The bulk modulus and band gap shown for the following 8 crystals that contain aluminium were obtained by calculation, with PBEsol as the method and Quantum ESPRESSO 7.5 as the code. Mean atomic masses are derived from the formulas and are not outputs of the calculations.

```
crystal      structure  bulk modulus (GPa)  mean atomic mass (u)  band gap (eV)
Sc3AlPb          Pm-3m               50.31                 73.81           0.00
AlGa3Sb2As2      P-4m2               57.52                 78.69           0.30
MgAl7            P-6m2               71.73                 26.65           0.00
Al7As6P            R3m               74.24                 47.81           1.28
Li2AlRu          F-43m               89.75                 35.48           0.00
BaLaAlO4          I4mm              146.35                 52.46           2.69
GaAl3N4          P-4m2              198.11                 25.84           3.14
ScAlN2          P4/nmm              223.53                 24.99           0.15
```

The bulk modulus is highest for ScAlN2 and lowest for Sc3AlPb, with values of 223.53 GPa and 50.31 GPa. Crystals with a higher bulk modulus tend to have a lower mean atomic mass. The trend does not hold for BaLaAlO4 and MgAl7. Although BaLaAlO4 has a higher bulk modulus (146.35 GPa versus 71.73 GPa), its mean atomic mass is higher, at 52.46 u compared with 26.65 u. The band gaps here come from PBEsol, which usually underestimates them compared with measurement.